## Crystals that contain titanium: calculated maximum atomic spin moments

The table lists the maximum atomic spin moments of 11 crystals that contain titanium, as calculated with LDA in SIESTA 5.4.2. The structures entering these calculations were taken from an earlier relaxation with r2SCAN. The mean atomic mass is given by the formula of each crystal and does not come from the calculations.

\begin{tabular}{lrrr}
\hline
crystal & structure & mean atomic mass (u) & max. spin moment of an atom (μB) \\
\hline
TiV3O8 & Cm & 27.39 & 1.1 \\
Ca2TiVO6 & P4/mmm & 27.50 & 0.4 \\
TiNbV2O8 & Cmmm & 30.89 & 1.3 \\
Ti3VN4 & Pm-3m & 31.32 & 0.3 \\
TiNbO4 & I-4m2 & 34.13 & 0.4 \\
TiWSi2O8 & Imm2 & 34.66 & 0.2 \\
HfTi2VO8 & C222 & 37.76 & 0.9 \\
Sr4TiRuO8 & Cmmm & 44.81 & 1.2 \\
Ba2TiVO6 & P4/mmm & 46.95 & 0.6 \\
TiTaO4 & P-42\_1m & 48.80 & 0.6 \\
TiAg3 & P6\_3/mmc & 92.87 & 0.7 \\
\hline
\end{tabular}

No clear connection between the maximum atomic spin moment and the mean atomic mass can be seen among these crystals. The largest maximum atomic spin moment in the table belongs to TiNbV2O8, at 1.3 μB, and the smallest to TiWSi2O8, at 0.2 μB.